For 8 point defects in crystals that contain tungsten, the distance to the site's neighbours and maximum atomic spin moment were obtained from PBE calculations carried out with VASP, and the results are collected in the following table.

```json
[
  {"crystal": "TiCu4W", "crystal structure": "F-43m", "defect": "12.5% Ta", "mean distance to neighbours (Å)": 2.896, "max. spin moment of an atom (μB)": 0.718},
  {"crystal": "Co6WMo", "crystal structure": "P-6m2", "defect": "16.7% Ni", "mean distance to neighbours (Å)": 2.538, "max. spin moment of an atom (μB)": 0.287},
  {"crystal": "Ni3W4", "crystal structure": "Fmm2", "defect": "25% Mn", "mean distance to neighbours (Å)": 2.654, "max. spin moment of an atom (μB)": 2.498},
  {"crystal": "W2MoSe3S3", "crystal structure": "–", "defect": "11.1% I, sheet", "mean distance to neighbours (Å)": 2.887, "max. spin moment of an atom (μB)": 0.591},
  {"crystal": "WMoSi4", "crystal structure": "P4/mmm", "defect": "Mn-doped, cell of 24 atoms", "mean distance to neighbours (Å)": 2.584, "max. spin moment of an atom (μB)": 0.752},
  {"crystal": "Ca2WMoO8", "crystal structure": "C2", "defect": "12.5% N", "mean distance to neighbours (Å)": 1.843, "max. spin moment of an atom (μB)": 0.470},
  {"crystal": "VWC2", "crystal structure": "Pmm2", "defect": "25% B", "mean distance to neighbours (Å)": 2.191, "max. spin moment of an atom (μB)": 0.050},
  {"crystal": "HfWO4", "crystal structure": "Cmmm", "defect": "Cr-doped, cell of 24 atoms", "mean distance to neighbours (Å)": 2.057, "max. spin moment of an atom (μB)": 2.912}
]
```

The extremes of the maximum atomic spin moment in this set are Cr-doped HfWO4, at 2.912 μB, and VWC2 with 25% B, at 0.050 μB, the former being the largest and the latter the smallest. The values of the distance to the site's neighbours and the maximum atomic spin moment vary independently of each other in this table, as far as can be seen. Those 4 crystals in the table that contain molybdenum average 0.525 μB in maximum atomic spin moment, while the others average 1.544 μB.